# Computed distance to the site's neighbours, change in volume per atom and maximum gap near the Fermi level for point defects in crystals that contain nitrogen

The following table summarizes the distance to the site's neighbours, change in volume per atom and maximum gap near the Fermi level of 9 point defects in crystals that contain nitrogen, as calculated with GPAW 26.7.0 at the r2SCAN level.

```
crystal   crystal structure                      defect  mean distance to neighbours (Å)  change in volume (%)  max. gap near the Fermi level (eV)
LuYN2                 P-3m1                     16.7% S                            2.746                  6.72                                0.57
Sc3In2N5               C2/m                       20% C                            2.318                  2.42                                1.10
AlN             zinc blende  Cd-doped, cell of 54 atoms                            2.148                  1.68                                3.32
SiGe5N8                  Pm  Bi-doped, cell of 28 atoms                            2.128                  4.74                                0.81
B6P5N                    Cm                     6.67% S                            1.992                 -0.13                                1.33
BN              zinc blende  Pb-doped, cell of 54 atoms                            1.989                  6.70                                3.68
Si3N4                 I-43d                     12.5% O                            1.816                  1.71                                3.78
InAlN2                   Cm                    16.7% Si                            1.806                 -0.23                                1.38
B2PN                  P-4m2   C-doped, cell of 32 atoms                            1.632                 -4.03                                0.84
```

Among the crystals considered, LuYN2 with 16.7% S has the largest distance to the site's neighbours, at 2.746 Å, while the smallest distance to the site's neighbours, 1.632 Å, is obtained for C-doped B2PN. Crystals with a larger distance to the site's neighbours tend to have a larger change in volume per atom as well. This tendency does not hold for Cd-doped AlN and Pb-doped BN. Although Cd-doped AlN has the larger distance to the site's neighbours of the two (2.148 Å against 1.989 Å), its change in volume per atom, 1.68 %, is smaller than that of Pb-doped BN, 6.70 %. The mean distance to the site's neighbours amounts to 1.871 Å for the 3 crystals that contain boron and to 2.160 Å for the others. A similar distance to the site's neighbours does not imply a similar change in volume per atom, as shown by B6P5N with 6.67% S (1.992 Å, -0.13 %) and Pb-doped BN (1.989 Å, 6.70 %).